Computed density of states near the Fermi level and surface energy across films with (010) faces

Calculations with PBEsol in the unnamed code gave the density of states near the Fermi level and surface energy of 11 films with (010) faces, which are listed here.

```
crystal          crystal structure    film  DOS within 0.2 eV of the Fermi level (states/eV per atom)  surface energy (J/m²)
ZrTaC2(010)                   C2/m   8.0 Å                                                        0.4                  3.523
ZrTiSi4(010)                  Amm2   5.4 Å                                                        0.8                  2.243
TiAl(010)                     C2/m   4.4 Å                                                        0.9                  1.998
NbSn2(010)                    Fddd   4.9 Å                                                        0.7                  1.199
Pd2SiGe(010)                Pmc2_1  12.3 Å                                                        0.4                  1.765
NiPdSiGe(010)               P2_1/m   6.9 Å                                                        0.5                  1.632
VW3(010)                      Cmmm   4.4 Å                                                        1.3                  3.423
VW2Si6(010)                   C2/m   4.5 Å                                                        0.7                  2.407
RhIr3(010)                    C2/m   5.4 Å                                                        1.9                  3.348
LaSi(010)                     Pnma   5.9 Å                                                        1.1                  1.067
NiPt5SiGe3(010)               Amm2   5.2 Å                                                        0.4                  1.423
```

Averaged over the 3 crystals that contain germanium, the density of states near the Fermi level is 0.4 states/eV per atom, against 1.0 states/eV per atom for the rest. The surface energy varies without clear dependence on the density of states near the Fermi level in this table.